Crystals that contain potassium and their calculated Young's modulus and Debye temperature

The table below lists 17 crystals that contain potassium with their Young's modulus and Debye temperature. All of these values come from PBE calculations run in VASP.

```
crystal,structure,Young's modulus (GPa),elastic Debye temperature (K)
KTa2AgO6,P4/mmm,246.05,495.5
KCoF3,cubic perovskite,70.73,370.8
KBiO3,R-3,60.04,260.4
K2Ca2AsP,P4mm,28.30,229.8
K8SeS3,Pm-3m,23.78,223.5
KCl,CsCl type,22.97,219.3
K2Na2PBr,P4mm,19.02,199.0
CsKSnH6O6,R3,17.86,196.8
CsKGaAgF6,F-43m,26.74,190.9
K2Se,antifluorite,21.66,190.4
K2LiSb,Cmcm,20.63,185.8
RbKCl2,P4/mmm,21.11,185.4
K2Sn2SbAs,P3m1,33.77,184.8
K3TlCl4,Pm-3m,22.23,178.4
K3Sb,P6_3/mmc,15.94,156.3
K6ZnTe4,P6_3mc,19.63,153.5
K2InTl,F-43m,15.29,112.9
```

The Young's modulus is highest for KTa2AgO6 (246.05 GPa) and lowest for K2InTl (15.29 GPa). In general, a higher Young's modulus comes with a higher Debye temperature in this table, with some exceptions. Not every pair fits. For K2Sn2SbAs the Young's modulus is 33.77 GPa and for K2Na2PBr it is 19.02 GPa, so K2Sn2SbAs is ahead there. Its Debye temperature, however, is lower: 184.8 K for K2Sn2SbAs, 199.0 K for K2Na2PBr. A quick split helps here: the 3 crystals that contain oxygen come to 107.98 GPa in mean Young's modulus, the others to 25.84 GPa.